We calculated the work function and density of states near the Fermi level of 10 films that contain barium with PBEsol. The calculations were run in VASP. The results are in the table.

| crystal | crystal structure | film | work function (eV) | DOS within 0.2 eV of the Fermi level (states/eV per atom) |
|---|---|---|---|---|
| BaScGa8(010) | C2/m | 9.2 Å | 3.8 | 0.3 |
| BaCu2As2(101) | I4/mmm | 7.9 Å | 4.4 | 0.5 |
| Ba2LiOsO6(110) | Fm-3m | 8.6 Å | 4.2 | 0.5 |
| BaIn4(100) | I4/mmm | 9.9 Å | 3.8 | 0.5 |
| Ba2N(11-20) | R-3m | 5.9 Å | 2.1 | 0.6 |
| Ba2Ag2CS(11-20) | P-6m2 | 6.4 Å | 3.1 | 0.6 |
| BaSn3(0001) | – | 8 Å, Sn at the surface | 3.6 | 0.7 |
| BaPdAs(11-20) | – | 9 Å, Pd at the surface | 3.3 | 0.8 |
| BaLu2Zr(11-20) | P-6m2 | 6.9 Å | 2.6 | 1.4 |
| BaSrLa2(11-20) | – | 8 Å, Ba at the surface | 2.5 | 1.9 |

The work function is largest for BaCu2As2(101), at 4.4 eV. It is smallest for Ba2N(11-20), at 2.1 eV. Crystals with a larger work function mostly have a lower density of states near the Fermi level. This is a trend, not a strict rule. BaPdAs(11-20) does not fit the trend when compared with Ba2N(11-20). It has the larger work function of the two (3.3 eV and 2.1 eV). However, its density of states near the Fermi level is higher (0.8 states/eV per atom and 0.6 states/eV per atom).